**Work function and net spin moment per atom of films that contain silicon**

The rows hold 12 films that contain silicon. Their work function and net spin moment per atom are calculated values, obtained with PBE in CP2K 2026.2. The structures were relaxed beforehand with PBEsol.

```
crystal	crystal structure	film	work function (eV)	net moment per atom (μB)
CoSi(110)	CsCl type	5.8 Å	5.019	0.110
Fe2Pt3Si(110)	–	11 Å, Si at the surface	4.853	1.052
Hf3V2Ni5Si5(110)	–	10 Å, V at the surface	4.644	0.136
FeCo2Si(110)	Heusler	5.9 Å	4.602	1.247
CoRuSi2(001)	P2_1	13.7 Å	4.585	0.072
Fe6SiSn(0001)	–	8 Å, Si at the surface	4.497	1.752
VNiSi(110)	half-Heusler	3.8 Å	4.413	0.333
VWSi4(0001)	–	9 Å, V at the surface	4.330	0.160
Ti4Co5Si6(110)	–	9 Å, Ti at the surface	4.305	0.000
VNi4Si2Ge(100)	–	9 Å, V at the surface	4.239	0.259
TaFe2MoSi4(001)	–	9 Å, Ta at the surface	3.625	0.161
CaMnSi(100)	P4/nmm	7.8 Å	3.320	0.695
```

No clear link between work function and net spin moment per atom appears here. In work function, Hf3V2Ni5Si5(110) and FeCo2Si(110) are close, at 4.644 eV and 4.602 eV. In net spin moment per atom they are far apart, at 0.136 μB and 1.247 μB.